The following table brings together 14 crystals of space group F-43m that contain oxygen, with Young's modulus and lattice parameter a for each, as calculated with SevenNet-l3i5 in the program SevenNet 0.13.0.

| crystal | Young's modulus (GPa) | a (Å) |
|---|---|---|
| SiCO4 | 192.42 | 6.866 |
| BaSrTiNbO6 | 205.88 | 8.116 |
| BaSrTiSnO6 | 225.18 | 8.142 |
| BaSrHfTiO6 | 235.61 | 8.160 |
| BaSrZrTiO6 | 205.04 | 8.211 |
| BaSrScTaO6 | 217.68 | 8.247 |
| HfSiO4 | 62.59 | 8.248 |
| Al4CdCuO8 | 152.44 | 8.320 |
| ZnAl4CdO8 | 197.64 | 8.334 |
| AlFe4GeO8 | 116.48 | 8.464 |
| Al4CdSnO8 | 101.26 | 8.587 |
| ZnGa4CdO8 | 153.80 | 8.613 |
| Mg4SnPbO8 | 132.74 | 8.770 |
| ZnCdRh4O8 | 82.75 | 8.807 |

As a rule, crystals with a larger lattice parameter a here have a lower Young's modulus, though the pattern is not without exceptions. The comparison between ZnGa4CdO8 and HfSiO4 breaks the pattern. The lattice parameter a is 8.613 Å for ZnGa4CdO8 and 8.248 Å for HfSiO4, but the Young's modulus of ZnGa4CdO8, 153.80 GPa, is higher than the 62.59 GPa found for HfSiO4. At one end of the range stands BaSrHfTiO6, whose Young's modulus of 235.61 GPa is the highest here. At the other end is HfSiO4, with 62.59 GPa. A mean Young's modulus of 217.88 GPa for the 5 crystals that contain barium stands against 132.46 GPa for all the others.

Calculations like these do not establish that every crystal listed can be made, and some exist only as theoretical proposals.